Table of electronic permittivity, volume per atom, band gap and static permittivity for crystals of space group Fm-3m

This table contains calculated electronic permittivity, volume per atom, band gap and static permittivity for 11 crystals of space group Fm-3m. Method: PBE. Program: VASP.

| crystal | electronic relative permittivity | volume per atom (Å³) | band gap (eV) | static relative permittivity |
|---|---|---|---|---|
| Ba2LiReO6 | 4.7 | 13.7 | 1.828 | 30.9 |
| Ba2YTaO6 | 4.6 | 15.5 | 3.378 | 61.0 |
| Sr2TaAlO6 | 4.3 | 12.1 | 3.598 | 26.9 |
| Cs2ScAgCl6 | 3.4 | 29.7 | 3.291 | 11.7 |
| K2PtCl6 | 3.2 | 27.8 | 1.780 | 9.7 |
| Li6CdCl8 | 3.0 | 19.1 | 4.184 | 17.8 |
| Cs2NaInCl6 | 2.8 | 31.0 | 2.966 | 9.3 |
| K2PtH6 | 2.7 | 15.4 | 4.018 | 5.9 |
| Cs2GeCl6 | 2.7 | 32.9 | 2.210 | 6.2 |
| K2GaAgF6 | 2.3 | 16.3 | 2.159 | 18.7 |
| Rb2NiF6 | 2.3 | 17.8 | 1.735 | 5.4 |

- Across the table, the static permittivity ranges from 5.4 for Rb2NiF6 to 61.0 for Ba2YTaO6.
- Crystals with a higher electronic permittivity tend to have a higher static permittivity.
- An exception is Cs2NaInCl6: its electronic permittivity is higher than that of K2GaAgF6 (2.8 against 2.3), but its static permittivity is lower (9.3 against 18.7).
- Among the 3 crystals that contain oxygen, the static permittivity averages 39.6. The other crystals average 10.6.